### Films that contain tungsten: work function, mean nearest-neighbour distance, density of states near the Fermi level and surface energy

The table below lists the work function, mean nearest-neighbour distance, density of states near the Fermi level and surface energy of 20 films that contain tungsten, as calculated with PBEsol in the unnamed plane-wave code.

```
crystal	crystal structure	film	work function (eV)	mean nearest-neighbour distance (Å)	DOS within 0.2 eV of the Fermi level (states/eV per atom)	surface energy (J/m²)
TiW2CN2(11-20)	P-6m2	5.7 Å	4.4	2.05	0.687	3.59
TiW(010)	Cmmm	4.5 Å	4.7	2.60	1.642	2.71
Zr2WSi2(100)	P4/mbm	6.7 Å	4.0	2.58	0.999	2.76
W2MoSi4Ge2(100)	Fmm2	9.2 Å	4.5	2.54	0.591	2.27
Ta2NbWMo2(010)	Cmm2	4.6 Å	4.7	2.64	1.258	2.87
Ta3WMo2(110)	P4/mmm	9.0 Å	4.7	2.71	0.860	3.03
WMo(010)	Pmm2	6.7 Å	4.9	2.66	0.862	3.42
TiAl2W3C2(11-20)	P3m1	7.5 Å	4.1	2.21	0.615	2.83
RuWO4(010)	Cmmm	6.8 Å	5.5	1.94	0.541	1.24
Nb5W2(100)	I4/mmm	8.0 Å	3.9	2.69	1.012	3.12
WMo3C4(100)	Imm2	5.8 Å	4.4	2.08	0.563	3.85
TaWMo2(110)	Heusler	4.5 Å	4.5	2.58	0.906	3.14
WO2(110)	P4_2/mnm	10.5 Å	4.9	1.94	0.352	1.88
NbWO4(010)	Cmmm	14.1 Å	4.9	1.96	0.464	1.19
Nb2W(001)	I4/mmm	14.6 Å	3.9	2.74	1.101	2.81
AlWO4(001)	P2_1/c	10.0 Å	4.2	1.86	0.436	1.41
ScWO4(010)	Cmmm	10.4 Å	4.3	1.96	0.483	0.68
WP2(010)	C2/m	4.7 Å	5.0	2.38	0.584	2.12
NbWCN(11-20)	P3m1	5.8 Å	4.4	2.08	0.630	3.52
TaWSi4(010)	Cmmm	15.9 Å	4.3	2.57	0.350	2.49
```

The table shows a broad tendency for the mean nearest-neighbour distance to follow the density of states near the Fermi level: where the density of states near the Fermi level is higher, the mean nearest-neighbour distance is usually larger too. One departure concerns TiW2CN2(11-20) and TaWSi4(010). With a density of states near the Fermi level of 0.687 states/eV per atom, TiW2CN2(11-20) exceeds TaWSi4(010) (0.350 states/eV per atom), while its mean nearest-neighbour distance, at 2.05 Å, is smaller than that of TaWSi4(010), at 2.57 Å. A similar density of states near the Fermi level does not guarantee a similar mean nearest-neighbour distance: WO2(110) and TaWSi4(010), at 0.352 states/eV per atom and 0.350 states/eV per atom, have a mean nearest-neighbour distance of 1.94 Å and 2.57 Å respectively. A mean density of states near the Fermi level of 0.455 states/eV per atom is found for the 5 crystals that contain oxygen, as against 0.844 states/eV per atom for the rest of the table. The density of states near the Fermi level ranges from 0.350 states/eV per atom for TaWSi4(010) to 1.642 states/eV per atom for TiW(010).